What follows is a table of 6 point defects in crystals that contain strontium with their distance to the site's neighbours and change in volume per atom, each value calculated with PBE in VASP.

| crystal | crystal structure | defect | mean distance to neighbours (Å) | change in volume (%) |
|---|---|---|---|---|
| SrMg2As2 | P-3m1 | 25% In, −3% biaxial strain in the (0001) plane | 2.84 | 4.9 |
| SrAgN | P4_2/mmc | O-doped, cell of 24 atoms | 2.11 | 0.8 |
| Sr2Hf7O16 | R-3 | Sc-doped, cell of 25 atoms | 2.14 | 0.5 |
| Sr3HfTi2O9 | P4/mmm | Bi-doped, cell of 30 atoms | 2.78 | 0.2 |
| SrPd2AsP | P4mm | 25% K | 3.37 | 0.0 |
| Ba2SrO3 | P-3m1 | 12.5% La | 2.52 | -2.2 |

Of all the crystals in the table, SrMg2As2 with 25% In has the largest change in volume per atom, at 4.9 %, while Ba2SrO3 with 12.5% La has the smallest, at -2.2 %. The change in volume per atom and the distance to the site's neighbours do not seem to be connected in any obvious way here. Averaged over the 3 crystals that contain oxygen, the change in volume per atom is -0.5 %, compared with 1.9 % for the rest.